Table of gap between filled and empty levels, substitution energy and change in volume per atom for antimony-doped crystals that contain nitrogen

We ran r2SCAN calculations in the unnamed plane-wave code for 6 antimony-doped crystals that contain nitrogen. The table shows the resulting gap between filled and empty levels, substitution energy and change in volume per atom.

```
crystal   crystal structure                      defect  gap between filled and empty levels (eV)  substitution energy (eV)  change in volume (%)
SiGeSnN4                 Pm  Sb-doped, cell of 28 atoms                                     0.000                     1.887                 0.123
AlN                wurtzite  Sb-doped, cell of 72 atoms                                     2.521                     7.306                 1.679
GaN                wurtzite  Sb-doped, cell of 36 atoms                                     1.278                     4.946                 2.986
MgSiN2               Pna2_1  Sb-doped, cell of 32 atoms                                     0.722                     6.873                 3.700
MnSiN2               Pna2_1  Sb-doped, cell of 32 atoms                                     0.429                     6.316                 3.754
CuCSN                   R3m  Sb-doped, cell of 32 atoms                                     0.000                     1.876                 3.765
```

The mean gap between filled and empty levels is 0.384 eV for the 3 crystals that contain silicon. It is 1.266 eV for all other entries. On the whole, the substitution energy is higher in crystals whose gap between filled and empty levels is larger. Sb-doped GaN breaks the pattern when set beside Sb-doped MgSiN2. Its gap between filled and empty levels is larger (1.278 eV against 0.722 eV). Its substitution energy, however, is lower (4.946 eV against 6.873 eV). No charged defects are considered. Each energy is for atoms exchanged with the pure elements.